# Table of volume per atom and elastic constant C12 for crystals that contain aluminium

Calculations with SevenNet-0+D3(BJ) in SevenNet provided the volume per atom and elastic constant C12 of the 8 crystals that contain aluminium in the table.

```
crystal	structure	volume per atom (Å³)	C12 (GPa)
Sc2AlGaO6	R3	10.3	166.3
AlGa3In2Sb6	P3m1	30.8	36.9
Al4TeSe2S	P3m1	25.1	24.5
ScAlO3	R3c	9.8	169.3
CdAl2O4	spinel	10.6	166.2
La2YAlO6	R-3	13.1	116.2
AlInCu2O4	P-3m1	11.8	81.6
YAlO3	P3m1	11.7	151.7
```

With 169.3 GPa, the elastic constant C12 of ScAlO3 is the highest in the set. With 24.5 GPa, that of Al4TeSe2S is the lowest. In general, the elastic constant C12 is lower where the volume per atom is larger. Compared with Al4TeSe2S, AlGa3In2Sb6 has a larger volume per atom (30.8 Å³ against 25.1 Å³) and nevertheless a higher elastic constant C12 (36.9 GPa against 24.5 GPa). For AlInCu2O4 and YAlO3, the volume per atom differs only slightly (11.8 Å³ against 11.7 Å³), whereas the elastic constant C12 differs considerably (81.6 GPa against 151.7 GPa).